# Table of lattice parameter c, mean nearest-neighbour distance and minimum direct gap for crystals of space group P4_2/mnm

The table below holds the lattice parameter c, mean nearest-neighbour distance and minimum direct gap for 6 crystals of space group P4_2/mnm. All values are computed with WC in SIESTA.

```
crystal	c (Å)	mean nearest-neighbour distance (Å)	minimum direct gap (eV)
ZnS	3.863	2.3131	2.4
HfO2	3.213	2.0790	3.8
ZnO	3.247	1.9403	0.9
ZnSe	4.070	2.4442	1.4
MgO	3.305	1.9697	3.2
SnO2	3.256	2.0803	0.4
```

On the whole, a larger mean nearest-neighbour distance goes with a larger lattice parameter c in this table. HfO2 has a larger mean nearest-neighbour distance than ZnO (2.0790 Å against 1.9403 Å), yet its lattice parameter c is smaller (3.213 Å against 3.247 Å). The mean nearest-neighbour distance rises at each step along ZnO 1.9403 Å, ZnS 2.3131 Å, ZnSe 2.4442 Å, where one element moves down its group. I find the largest mean nearest-neighbour distance for ZnSe (2.4442 Å) and the smallest mean nearest-neighbour distance for ZnO (1.9403 Å).